Computed values for crystals of three elements: maximum atomic spin moment and degree of spin polarisation near the Fermi level

The following table gives calculated values for 8 crystals of three elements: the maximum atomic spin moment and degree of spin polarisation near the Fermi level, obtained with LDA in SIESTA 5.4.2. The geometry of each crystal was taken from a previous relaxation with PBEsol. The mean atomic mass in the table is fixed by the formula of each crystal, so no calculation is needed for it.

| crystal | max. spin moment of an atom (μB) | mean atomic mass (u) | degree of spin polarisation (%) |
|---|---|---|---|
| ZnFeO2 (P4/mmm) | 3.61 | 38.31 | 91.99 |
| InFe3Rh4 (Pmmm) | 3.17 | 86.75 | 79.02 |
| InFe3Ir4 (Pmmm) | 3.07 | 131.40 | 46.54 |
| FeCo2Ni3 (C2/m) | 2.56 | 58.30 | 70.86 |
| InFe3Cu4 (Pmmm) | 2.52 | 67.07 | 72.76 |
| Fe2CoNi (P4/mmm) | 2.47 | 57.33 | 23.37 |
| Ta2CrC2 (R-3m) | 1.33 | 87.58 | 63.81 |
| AlCoCu (P3m1) | 0.75 | 49.82 | 45.62 |

The degree of spin polarisation near the Fermi level ranges from 23.37 % for Fe2CoNi to 91.99 % for ZnFeO2. On the whole, the maximum atomic spin moment and the degree of spin polarisation near the Fermi level rise together: where the maximum atomic spin moment is larger, the degree of spin polarisation near the Fermi level is mostly higher too. Compare InFe3Ir4 with InFe3Cu4: the maximum atomic spin moment is larger for InFe3Ir4 (3.07 μB) than for InFe3Cu4 (2.52 μB), while the degree of spin polarisation near the Fermi level of InFe3Ir4 (46.54 %) is lower than that of InFe3Cu4 (72.76 %). This is an exception to the tendency. The 3 crystals that contain cobalt have a mean degree of spin polarisation near the Fermi level of 46.62 %. For the others, the mean is 70.82 %.